# Crystals of four elements: density and mean nearest-neighbour distance

For 16 crystals of four elements, the table gives the density and mean nearest-neighbour distance as calculated with PET-OMat-S+D3(BJ). The calculations were run in UPET. I added the mean atomic mass for comparison. It comes from the formula, not from the calculations.

| crystal | structure | density (g/cm³) | mean atomic mass (u) | mean nearest-neighbour distance (Å) |
|---|---|---|---|---|
| AlB5PN5 | Cm | 2.1 | 15 | 1.5210 |
| LiVPO5 | Aem2 | 3.2 | 21 | 1.6326 |
| Li2ZrTeO6 | R3 | 5.1 | 33 | 1.9577 |
| HfSiCO6 | P1 | 4.9 | 35 | 1.5277 |
| InGaZnO4 | R3m | 6.2 | 45 | 1.9989 |
| GaInCu2O4 | R-3m | 6.2 | 47 | 1.9099 |
| Hf2TiVO8 | Cm | 6.1 | 49 | 1.9041 |
| CaMgBr2Cl2 | Cm | 3.0 | 49 | 2.6148 |
| Ba3ZrTi2O9 | Pmm2 | 6.0 | 50 | 2.1292 |
| ZnAlCuSe3 | Cm | 5.0 | 65 | 2.3874 |
| WMo2Se2S4 | Cm | 6.7 | 74 | 2.4258 |
| GaIn3Se2S2 | R3m | 5.0 | 80 | 2.5564 |
| ZnCd3Se3S | Pm | 5.3 | 84 | 2.5003 |
| Bi3SbS4Br4 | Pm | 6.2 | 100 | 2.7400 |
| In6Te3Se2S | Cm | 5.5 | 105 | 2.7177 |
| Cd5HgTe3Se3 | Cm | 6.0 | 115 | 2.6962 |

The smallest mean nearest-neighbour distance belongs to AlB5PN5, at 1.5210 Å. The largest belongs to Bi3SbS4Br4, at 2.7400 Å. There is a general tendency for the mean nearest-neighbour distance and the mean atomic mass to rise together, though not in every case. CaMgBr2Cl2 and WMo2Se2S4 go against this. The mean nearest-neighbour distance of CaMgBr2Cl2 is larger (2.6148 Å against 2.4258 Å), but its mean atomic mass is lower than that of WMo2Se2S4 (49 u against 74 u).